Table of defect formation energy and outward shift of the neighbours: aluminium vacancies in crystals that contain arsenic

We calculated the defect formation energy and outward shift of the neighbours of 12 aluminium vacancies in crystals that contain arsenic with r2SCAN in the unnamed code and give the results in the table.

<table>
<tr><th>crystal</th><th>crystal structure</th><th>defect</th><th>defect formation energy (eV)</th><th>mean outward shift of neighbours (Å)</th></tr>
<tr><td>Al4Ga3AsP6</td><td>R3m</td><td>Al vacancy (site 4 of 4), cell of 41 atoms</td><td>5.4</td><td>0.00</td></tr>
<tr><td>Al3AsP2</td><td>P3m1</td><td>Al vacancy (next to 4 P), cell of 23 atoms</td><td>5.2</td><td>0.07</td></tr>
<tr><td>Al2AsP</td><td>P3m1</td><td>Al vacancy (site 5 of 6), cell of 47 atoms</td><td>5.1</td><td>0.09</td></tr>
<tr><td>Al4As3P</td><td>Amm2</td><td>Al vacancy (next to 3 As and 1 P), cell of 63 atoms</td><td>5.0</td><td>-0.09</td></tr>
<tr><td>Al2GaAs2P</td><td>Cm</td><td>Al vacancy (next to 2 As and 2 P), cell of 35 atoms</td><td>4.9</td><td>-0.04</td></tr>
<tr><td>Al2In3As5</td><td>R3m</td><td>Al vacancy (site 2 of 2), cell of 39 atoms</td><td>3.9</td><td>-0.55</td></tr>
<tr><td>Al4Ga2Sb5As</td><td>P3m1</td><td>Al vacancy (site 2 of 4), cell of 35 atoms</td><td>2.7</td><td>-0.25</td></tr>
<tr><td>Al3In3Sb2AsP3</td><td>Pmm2</td><td>Al vacancy (next to 3 P and 1 Sb), cell of 47 atoms</td><td>2.4</td><td>-0.50</td></tr>
<tr><td>AlAs</td><td>NiAs type</td><td>Al vacancy, cell of 71 atoms</td><td>1.0</td><td>0.04</td></tr>
<tr><td>Al3GaIn2As6</td><td>C2/m</td><td>Al vacancy (site 2 of 2), cell of 35 atoms</td><td>0.9</td><td>-0.10</td></tr>
<tr><td>Ca2Al3As3</td><td>P4mm</td><td>Al vacancy (10-fold site), cell of 31 atoms</td><td>0.2</td><td>0.10</td></tr>
<tr><td>AlB2AsP2</td><td>Cm</td><td>Al vacancy, +3% biaxial strain in the (10-10) plane, cell of 23 atoms</td><td>-0.2</td><td>-0.19</td></tr>
</table>

Of the crystals in the table, the Al vacancy in Ca2Al3As3 has the largest outward shift of the neighbours, 0.10 Å, and the Al vacancy in Al2In3As5 the smallest, -0.55 Å. The outward shifts of the neighbours do not follow the defect formation energies in any clear way in these data. Split by whether they contain indium, the crystals give mean outward shifts of the neighbours of -0.38 Å (the 3 that do) and -0.03 Å (the rest).

Each defect is neutral, and its energy assumes that atoms are exchanged with the pure elements.